Calculated density of states near the Fermi level, change in volume per atom and distance to the site's neighbours for 12 point defects in crystals that contain nitrogen. Method PBEsol, program VASP.

| crystal | crystal structure | defect | DOS within 0.4 eV of the Fermi level (states/eV per atom) | change in volume (%) | mean distance to neighbours (Å) |
|---|---|---|---|---|---|
| Ta2NbN3 | P-6 | 25% Ti | 0.096 | −0.9 | 2.14 |
| Ti6CN5 | P2/m | 8.33% V | 0.401 | −0.8 | 2.10 |
| GaInAsN | P3m1 | Cd-doped, cell of 36 atoms | 0.121 | −0.2 | 2.33 |
| Ti2N | P4_2/mnm | O-doped, cell of 24 atoms | 0.507 | −0.1 | 2.07 |
| Ti2TaWN4 | P3m1 | 4.17% O | 0.393 | 0.0 | 2.22 |
| Hf4AlN3 | P6_3/mmc | 5.56% C | 0.211 | 0.3 | 2.22 |
| ZrHf3N4 | Pmmm | 6.25% C | 0.288 | 0.5 | 2.24 |
| CrWN2 | Pmm2 | 25% Ta | 0.583 | 0.8 | 2.14 |
| W2Mo3N5 | P-6m2 | 6.67% P | 0.492 | 3.3 | 2.37 |
| HfTiN2 | P4/mmm | Se-doped, cell of 32 atoms | 0.379 | 4.6 | 2.46 |
| NbMoN2 | Pmm2 | 25% Sb | 0.397 | 5.0 | 2.36 |
| TaNb3N4 | Imm2 | 16.7% Bi | 0.189 | 5.1 | 2.42 |

Crystals with a larger distance to the site's neighbours mostly have a larger change in volume per atom as well. Cd-doped GaInAsN and CrWN2 with 25% Ta go against the trend. Distance to the site's neighbours: 2.33 Å and 2.14 Å. Change in volume per atom: −0.2 % and 0.8 %, so the change in volume per atom of Cd-doped GaInAsN is smaller. Range of change in volume per atom: from −0.9 % for Ta2NbN3 with 25% Ti to 5.1 % for TaNb3N4 with 16.7% Bi.